Consider the following 12 crystals of space group Cm that contain selenium. Their shear modulus and bulk modulus were calculated using LAMMPS at the Stillinger-Weber level, and the results are given in the table. The mean atomic mass is simply worked out from the formula, and so stands apart from the calculated values.

| crystal | shear modulus (GPa) | mean atomic mass (u) | bulk modulus (GPa) |
|---|---|---|---|
| Zn3HgTeSe3 | 27.4 | 95 | 66.16 |
| Zn2Cd2TeSe3 | 28.9 | 90 | 60.19 |
| Zn5Cd5Se8S2 | 32.1 | 79 | 63.43 |
| Zn2SeS | 33.2 | 60 | 81.37 |
| ZnHg3Se4 | 21.1 | 123 | 55.64 |
| Zn4TeSe2S | 33.8 | 72 | 78.95 |
| ZnCdHgSe3 | 25.3 | 103 | 56.45 |
| Zn2Cd3Se3S2 | 35.0 | 77 | 65.11 |
| Zn3TeSeS | 34.4 | 72 | 81.81 |
| ZnHg3Te2Se2 | 18.0 | 135 | 50.51 |
| Cd3Hg3Te5Se | 17.7 | 138 | 43.78 |
| Zn3HgTe2SeS | 25.9 | 95 | 67.50 |

Crystals with a higher bulk modulus tend, on the whole, to have a lower mean atomic mass. Compare Zn3HgTe2SeS with Zn5Cd5Se8S2. The bulk modulus of Zn3HgTe2SeS is higher (67.50 GPa against 63.43 GPa), while its mean atomic mass is higher (95 u against 79 u).